### Table of band gaps for crystals that contain calcium

For this report I calculated the band gaps of 6 crystals that contain calcium with PBEsol, using CP2K, and the results are collected in the table. For the geometry of each crystal I used structures relaxed earlier with r2SCAN. I did not calculate the mean atomic mass, since it can be worked out from the chemical formula alone.

| crystal | structure | mean atomic mass (u) | band gap (eV) |
|---|---|---|---|
| Ca5Ga2As6 | Pbam | 60.7 | 0.000 |
| CaPtO3 | Cmcm | 56.6 | 1.094 |
| CaF2 | Pnma | 26.0 | 7.569 |
| Ca3Cd8 | Im-3m | 92.7 | 0.000 |
| Ca2NbSnO6 | P4/mmm | 38.8 | 0.000 |
| CaHfAl2O6 | P4/mmm | 36.9 | 2.202 |

In general I found that a higher mean atomic mass goes together with a smaller band gap, but not in every case. I noticed at least one case that does not fit. With 56.6 u, the mean atomic mass of CaPtO3 is higher than the 38.8 u of Ca2NbSnO6, but the band gap of CaPtO3 is larger, at 1.094 eV against 0.000 eV.